# Data on volume per atom and formation energy for crystals of space group R3m

The table lists the volume per atom and formation energy of 15 crystals of space group R3m, calculated with PBEsol in SIESTA 5.4.2. The column of mean atomic mass is derived from the formula alone.

| crystal | volume per atom (Å³) | formation energy (eV/atom) | mean atomic mass (u) |
|---|---|---|---|
| GaSbAs2 | 28.70 | 0.06 | 85.33 |
| MnCdTe2 | 32.43 | -0.07 | 105.64 |
| Al2BiAs | 27.64 | -0.10 | 84.47 |
| Al3InSb3N | 24.63 | -0.11 | 71.88 |
| In5As4P | 28.13 | -0.21 | 90.48 |
| Cd2SnPb2Te5 | 30.53 | -0.32 | 139.59 |
| K4ZnAsP | 34.50 | -0.43 | 46.81 |
| Cd4SnTeSe4 | 24.12 | -0.46 | 101.18 |
| Cd4TeSeS2 | 27.98 | -0.51 | 90.04 |
| Cd3GeS4 | 19.89 | -0.55 | 67.26 |
| HfTa2NbC4 | 11.31 | -0.82 | 85.17 |
| ZnO | 11.66 | -1.64 | 40.69 |
| Zr2WSiO8 | 26.06 | -2.55 | 43.53 |
| Ba2ClF3 | 23.67 | -3.68 | 61.18 |
| CaHfO2F2 | 12.06 | -3.74 | 48.09 |

With 34.50 Å³, K4ZnAsP shows the largest volume per atom. HfTa2NbC4 shows the smallest, with 11.31 Å³. A higher formation energy mostly goes with a larger volume per atom.

Al2BiAs departs from this trend: its formation energy of -0.10 eV/atom exceeds the -0.43 eV/atom of K4ZnAsP, yet its volume per atom of 27.64 Å³ is smaller than the 34.50 Å³ of K4ZnAsP. Likewise, Al3InSb3N combines a higher formation energy than Cd4TeSeS2 (-0.11 eV/atom vs. -0.51 eV/atom) with a smaller volume per atom (24.63 Å³ vs. 27.98 Å³). Ba2ClF3 (formation energy -3.68 eV/atom, volume per atom 23.67 Å³) and CaHfO2F2 (formation energy -3.74 eV/atom, volume per atom 12.06 Å³) match in formation energy but not in volume per atom. The 3 crystals that contain oxygen have a mean volume per atom of 16.59 Å³, the others one of 26.13 Å³.